Here we look at 13 films that contain tellurium. Their electron affinity, surface energy, ionisation energy and band gap were calculated with PBEsol in Quantum ESPRESSO and are given in the table.

```
crystal            crystal structure    film  electron affinity (eV)  surface energy (J/m²)  ionisation energy (eV)  band gap (eV)
ZnTe(10-10)                   P6_422   6.2 Å                     3.8                  0.318                   4.738            0.9
HgZnTe2(11-20)                   R3m   6.7 Å                     4.0                  0.240                   5.064            1.1
HfGeTe4(110)                  Cmc2_1  11.5 Å                     4.2                  0.628                   4.773            0.6
Sb4Te5Se(010)                     Cm   4.2 Å                     3.6                  0.262                   4.833            1.2
CdTe(110)                zinc blende   9.1 Å                     3.9                  0.266                   5.278            1.4
Zn5Te2Se3(100)                  Imm2   4.1 Å                     3.2                  0.300                   5.625            2.4
RbHfAgTe3(010)                P2_1/m   4.2 Å                     3.8                  0.276                   5.220            1.5
Cu2GeTe3(100)                   Imm2   4.3 Å                     4.1                  0.369                   4.554            0.4
TeO2(001)                   P4_32_12   7.4 Å                     2.8                  0.206                   6.221            3.4
MgCd3Te2S2(11-20)                R3m  10.8 Å                     4.2                  0.275                   5.441            1.3
Hg5TeSe4(100)                  I-4m2   6.6 Å                     4.6                  0.224                   5.114            0.5
ZrGeTe4(110)                  Cmc2_1   3.8 Å                     4.0                  0.472                   5.042            1.1
Sn5Te4Se(11-20)                 R-3m   8.8 Å                     4.1                  0.328                   4.476            0.4
```

Of the crystals in the table, Hg5TeSe4(100) has the largest electron affinity, at 4.6 eV, and TeO2(001) has the smallest electron affinity, at 2.8 eV. On the whole, the band gap goes down as the electron affinity goes up: where the electron affinity is larger, the band gap tends to be smaller. MgCd3Te2S2(11-20) and ZnTe(10-10) go against this. Although MgCd3Te2S2(11-20) has the larger electron affinity of the two, 4.2 eV against 3.8 eV, its band gap is larger, 1.3 eV against 0.9 eV.